# Table of formation energy, volume per atom and minimum direct gap for crystals of two elements

For 10 crystals of two elements, we calculated the formation energy, volume per atom and minimum direct gap with WC, using GPAW 26.7.0. The results are collected in the table below. Unlike the calculated values, the mean atomic mass comes from the formula rather than from the calculations.

```
crystal    structure  mean atomic mass (u)  formation energy (eV/atom)  volume per atom (Å³)  minimum direct gap (eV)
GeC      zinc blende                 42.32                        0.37                 12.03                     3.32
ZnO        rock salt                 40.69                       -1.36                  9.71                     2.29
NaN3            C2/m                 16.25                       -0.13                 14.58                     4.42
Si3As4         P-43m                 54.85                       -0.01                 21.21                     0.46
SiGe           P-6m2                 50.36                        0.03                 21.41                     0.43
Sn3N4          I-43d                 58.88                        0.23                 14.58                     0.29
InP      zinc blende                 72.90                       -0.22                 25.34                     0.54
SiO2          P3_221                 20.03                       -2.77                 13.00                     6.00
SiF3           Fm-3m                 21.27                       -2.56                 14.58                     4.35
Si3P4          P-43m                 29.74                       -0.13                 18.27                     0.39
```

The mean atomic mass and the minimum direct gap largely run against each other here: a higher mean atomic mass usually comes with a smaller minimum direct gap. The trend does not hold for InP and Si3P4. Although the mean atomic mass of InP is higher (72.90 u versus 29.74 u), its minimum direct gap (0.54 eV) is larger than that of Si3P4 (0.39 eV).